The table lists mean nearest-neighbour distance, formation energy and effective electron mass for 12 crystals of space group Pm. All values were calculated at the PBEsol level with VASP 6.6.1.

| crystal | mean nearest-neighbour distance (Å) | formation energy (eV/atom) | electron mass (mₑ) |
|---|---|---|---|
| HfWO5 | 1.895 | -2.705 | 0.618 |
| Hf2GeN4 | 1.943 | -1.090 | 0.412 |
| Na2TaNbO6 | 2.045 | -2.651 | 0.445 |
| Al3Ga5In2N10 | 2.107 | -0.412 | 0.234 |
| Y2ScIn5N8 | 2.303 | -0.633 | 0.127 |
| Zn5HgS6 | 2.333 | -0.693 | 0.143 |
| Mg3Zn5S8 | 2.343 | -1.029 | 0.202 |
| Zn4TeSe2S | 2.405 | -0.601 | 0.115 |
| MgZnCd2TeS3 | 2.439 | -0.753 | 0.152 |
| MgZnCd2Se4 | 2.523 | -0.740 | 0.099 |
| Mg4Cd4Te5Se3 | 2.676 | -0.691 | 0.125 |
| CsSrBr2Cl | 3.044 | -2.196 | 0.371 |

The data show a general tendency for formation energy to fall as effective electron mass rises. Al3Ga5In2N10 and MgZnCd2Se4 do not follow this tendency. The effective electron mass of Al3Ga5In2N10 is larger (0.234 mₑ vs. 0.099 mₑ), yet its formation energy is higher than that of MgZnCd2Se4 (-0.412 eV/atom vs. -0.740 eV/atom). Effective electron mass: maximum 0.618 mₑ for HfWO5, minimum 0.099 mₑ for MgZnCd2Se4. The 5 crystals that contain zinc have a mean effective electron mass of 0.142 mₑ. For the others, the mean is 0.333 mₑ.